The numbers in this table are calculated, not measured: band gaps for 15 crystals of space group Pm, from PBE0 runs in VASP 6.6.1. Structures come from an earlier relaxation with PBE. The mean atomic mass doesn't depend on the calculations at all. It follows from the formula.

<table>
<tr><th>crystal</th><th>mean atomic mass (u)</th><th>band gap (eV)</th></tr>
<tr><td>ZrHfTi2O8</td><td>41.12</td><td>5.183</td></tr>
<tr><td>Ti2SnPb3O9</td><td>65.34</td><td>3.863</td></tr>
<tr><td>Cs4SnPb3I12</td><td>139.74</td><td>3.591</td></tr>
<tr><td>TaNbV2O10</td><td>38.27</td><td>3.456</td></tr>
<tr><td>Nb3Ga3N8</td><td>42.85</td><td>3.395</td></tr>
<tr><td>Al4Te2SeS</td><td>59.27</td><td>2.835</td></tr>
<tr><td>AlInB2N4</td><td>27.43</td><td>2.717</td></tr>
<tr><td>Al5GaAs5P</td><td>50.85</td><td>2.684</td></tr>
<tr><td>Y3Sc4InN8</td><td>42.09</td><td>2.238</td></tr>
<tr><td>Y3Sc4GaN8</td><td>39.27</td><td>2.126</td></tr>
<tr><td>Y3Sc4AlN8</td><td>36.60</td><td>2.004</td></tr>
<tr><td>In4Te2SeS</td><td>103.19</td><td>1.934</td></tr>
<tr><td>TaV2BiO10</td><td>46.56</td><td>1.725</td></tr>
<tr><td>AlIn5As4P2</td><td>80.23</td><td>1.481</td></tr>
<tr><td>Ga2B2Sb2AsP</td><td>63.81</td><td>0.969</td></tr>
</table>

ZrHfTi2O8 comes out with the largest band gap, 5.183 eV. The smallest band gap belongs to Ga2B2Sb2AsP, at 0.969 eV. Knowing the mean atomic mass here doesn't tell you much about the band gap.